### Screening of point defects in crystals that contain aluminium: outward shift of the neighbours, maximum shift of a host atom and defect formation energy

Listed below are the outward shift of the neighbours, maximum shift of a host atom and defect formation energy of 11 point defects in crystals that contain aluminium, as obtained from calculations at the PBEsol level with VASP.

```
crystal	crystal structure	defect	mean outward shift of neighbours (Å)	max. shift of a host atom (Å)	defect formation energy (eV)
Al5GaN6	P3m1	Al vacancy (site 5 of 5), cell of 47 atoms	0.226	0.235	9.5
ScAl3O6	R3	Al vacancy (site 3 of 3), cell of 39 atoms	0.187	0.399	11.9
Sr2TaAlO6	Fm-3m	Al-on-Ta antisite, cell of 40 atoms	-0.037	0.077	4.8
Al2Ga2SbAs3	R3m	As vacancy (next to 4 Al), cell of 31 atoms	-0.290	0.543	3.5
Sc2Al2InN5	R-3m	Al vacancy, cell of 39 atoms	0.119	0.138	7.7
AlSb	P1	Al-on-Sb antisite (site 1 of 5), cell of 30 atoms	-0.115	0.269	0.4
ZnAlInO4	Imma	In vacancy, cell of 27 atoms	0.060	0.095	7.8
GaAlN2	P3m1	Al-on-Ga antisite, +0.5% biaxial strain in the (0001) plane, cell of 36 atoms	-0.045	0.051	-1.8
Al7As6P	R3m	As vacancy (site 6 of 6), cell of 41 atoms	-0.315	0.491	3.8
NbAlCo2	P4/mmm	Al vacancy, cell of 31 atoms	-0.025	0.042	4.0
Al6Sb5As	Pm	As-on-Al antisite (site 2 of 6), cell of 24 atoms	0.100	0.137	1.3
```

On the whole, a higher defect formation energy is accompanied by a larger outward shift of the neighbours. The Al-on-Ta antisite in Sr2TaAlO6 and the As-on-Al antisite in Al6Sb5As go against this tendency. The Al-on-Ta antisite in Sr2TaAlO6 has the higher defect formation energy of the two (4.8 eV against 1.3 eV). Yet its outward shift of the neighbours is smaller: −0.037 Å against 0.100 Å.

Of all entries, the Al vacancy in Al5GaN6 has the largest outward shift of the neighbours and the As vacancy in Al7As6P the smallest outward shift of the neighbours, at 0.226 Å and −0.315 Å respectively. Of the crystals in the table, 3 contain arsenic. Their outward shift of the neighbours averages −0.168 Å, against 0.046 Å for the others.